## Calculated band gap and mean nearest-neighbour distance of crystals of space group R3m that contain nitrogen

For 10 crystals of space group R3m that contain nitrogen we list here the band gap and mean nearest-neighbour distance, which were obtained from calculations with r2SCAN, carried out in VASP. The mean atomic mass is listed alongside the calculated values, although it follows simply from the composition given by the formula.

| crystal | mean atomic mass (u) | band gap (eV) | mean nearest-neighbour distance (Å) |
|---|---|---|---|
| Sc4GaN5 | 32.0 | 2.8 | 2.061 |
| SrCaNF | 40.2 | 2.2 | 2.513 |
| ScB4N5 | 15.8 | 1.6 | 1.601 |
| AlGaIn3N5 | 51.1 | 0.6 | 2.009 |
| Al4InP4N | 36.1 | 0.2 | 2.248 |
| Al2In5Sb2N5 | 67.3 | 0.0 | 2.138 |
| HfNb4C2N3 | 61.6 | 0.0 | 2.210 |
| Ti2Nb2VN5 | 40.3 | 0.0 | 2.124 |
| Al4InAs4N | 53.6 | 0.0 | 2.311 |
| Al4InSb4N | 72.4 | 0.0 | 2.470 |

Among the 5 crystals that contain indium, the band gap is 0.2 eV on average, while the remaining crystals give a mean of 1.3 eV. A tendency can be seen between the two properties, in that a larger band gap usually comes with a lower mean atomic mass. A departure from this tendency is seen for Sc4GaN5 and ScB4N5. Of the two, Sc4GaN5 has the larger band gap, 2.8 eV compared with 1.6 eV, whereas its mean atomic mass, 32.0 u, is higher than the 15.8 u of ScB4N5.